# Results for crystals of three elements: density and volume per atom

This table contains density and volume per atom of 11 crystals of three elements, computed at the PBE level with CP2K 2026.2.

| crystal | structure | density (g/cm³) | volume per atom (Å³) |
|---|---|---|---|
| TiNbO4 | Cm | 4.4 | 12.960 |
| Hf5GeN8 | I-4 | 9.8 | 12.994 |
| Cr3Mo3Si2 | R32 | 7.8 | 13.242 |
| Ti3CoSi4 | Pm | 4.6 | 14.074 |
| SnTeO4 | Cmmm | 6.1 | 14.184 |
| TiRu2Mo | P4/mmm | 9.7 | 14.833 |
| Pt4Si3Ge | R3m | 12.5 | 15.599 |
| ZrTiCu2 | Pmma | 6.8 | 16.309 |
| Ti4Ag3Ir | P4/mmm | 8.7 | 16.902 |
| Rb2GeF6 | P-3m1 | 3.8 | 17.260 |
| LiNbSe3 | C2/m | 4.8 | 23.096 |

The density ranges from 3.8 g/cm³ for Rb2GeF6 to 12.5 g/cm³ for Pt4Si3Ge. The density and the volume per atom do not appear to be related in any clear way here. The density follows from the mean atomic mass (in u) divided by the volume per atom (in Å³). Multiplication by 1.6605 converts the result to g/cm³.